Substitution energy and density of states near the Fermi level in point defects in crystals that contain selenium, computed values

Each row is one of 14 point defects in crystals that contain selenium. The columns give the substitution energy and density of states near the Fermi level. These are calculated values (PBE+D3(BJ), VASP 6.6.1).

```
crystal     crystal structure                      defect  substitution energy (eV)  DOS within 0.4 eV of the Fermi level (states/eV per atom)
TaMo3Se2S6                 Pm  Br-doped, cell of 24 atoms                      0.05                                                      0.154
TaWMo2Se8                P3m1  Br-doped, cell of 36 atoms                     −0.47                                                      0.157
ZrSnSe4                  P2/m   I-doped, cell of 24 atoms                     −0.68                                                      0.210
Hf3Te2Se4               P-3m1  As-doped, cell of 36 atoms                      0.84                                                      0.216
Pt3Se5S                  P3m1  Sb-doped, cell of 36 atoms                      0.05                                                      0.249
PtSnSe3S                 P3m1  Br-doped, cell of 24 atoms                      0.02                                                      0.249
Hf4Te5Se3                P3m1  Sb-doped, cell of 36 atoms                      1.31                                                      0.286
ZrHfTi2Se8               P2/m   P-doped, cell of 24 atoms                      1.65                                                      0.292
Pt3Te2Se3S               P3m1  Sb-doped, cell of 36 atoms                      0.05                                                      0.331
Ti3Te2Se4               P-3m1  As-doped, cell of 36 atoms                      0.64                                                      0.410
NbWSe4                  P-3m1  As-doped, cell of 36 atoms                      1.64                                                      0.417
HfTiTe2Se2               P2/m  Bi-doped, cell of 24 atoms                      2.17                                                      0.456
NbVSe4                  P-6m2  Ge-doped, cell of 24 atoms                      3.82                                                      0.576
TaSe2                  P6_3mc   P-doped, cell of 36 atoms                      1.21                                                      0.646
```

Crystals with a higher density of states near the Fermi level tend to have a higher substitution energy as well. Compare Sb-doped Pt3Te2Se3S (density of states near the Fermi level 0.331 states/eV per atom, substitution energy 0.05 eV) with As-doped Hf3Te2Se4 (density of states near the Fermi level 0.216 states/eV per atom, substitution energy 0.84 eV). Sb-doped Pt3Te2Se3S has the higher density of states near the Fermi level, yet the lower substitution energy. P-doped TaSe2 has the highest density of states near the Fermi level in the table, with 0.646 states/eV per atom. Br-doped TaMo3Se2S6 has the lowest density of states near the Fermi level, with 0.154 states/eV per atom.

Each defect is neutral. Its energy counts atoms that are exchanged with the pure elements.